Listed below are the density and bulk modulus of 14 crystals that contain tin, as calculated using SevenNet-l3i5 and the SevenNet code. Calculations of this kind do not establish whether all of these crystals can be made, and some of them exist only on paper.

```
crystal     structure  density (g/cm³)  bulk modulus (GPa)
SiGeSnPbO8         P2             7.02              177.96
Si2Ge11Sn3         Pm             4.94               58.39
CaZn2SnO4        C2/m             5.71               82.36
Sn3PbSeS3        Imma             5.86               52.90
SnO2           P3_221             4.63               15.30
W3SnC           Pm-3m            14.82              228.51
TiCd2SnO6          R3             6.24              134.93
SnO2         fluorite             7.36              186.13
Mg4ZnSnO6        P2/m             4.75              118.72
Si3Ge2SnN8         C2             4.82              204.04
Hf2SiSnO8        Imm2             7.61              202.31
Sr3SnO          Pm-3m             4.74               35.73
Si3GeSn2         P3m1             4.29               61.26
KSn2BiO6         Amm2             6.83              114.33
```

The density is highest for W3SnC (14.82 g/cm³) and lowest for Si3GeSn2 (4.29 g/cm³). There is a tendency for the bulk modulus to increase along with the density: crystals with a higher density mostly have a higher bulk modulus.

Not all crystals follow this pattern. The density is higher for KSn2BiO6 (6.83 g/cm³) than for Si3Ge2SnN8 (4.82 g/cm³), whereas the bulk modulus of KSn2BiO6 (114.33 GPa) is lower than that of Si3Ge2SnN8 (204.04 GPa). Sn3PbSeS3 and Mg4ZnSnO6 likewise do not follow the tendency. With 5.86 g/cm³, the density of Sn3PbSeS3 is higher than the 4.75 g/cm³ of Mg4ZnSnO6, but its bulk modulus (52.90 GPa) is lower than that of Mg4ZnSnO6 (118.72 GPa). Despite a similar density, 4.82 g/cm³ for Si3Ge2SnN8 and 4.74 g/cm³ for Sr3SnO, the two crystals differ considerably in bulk modulus: 204.04 GPa and 35.73 GPa.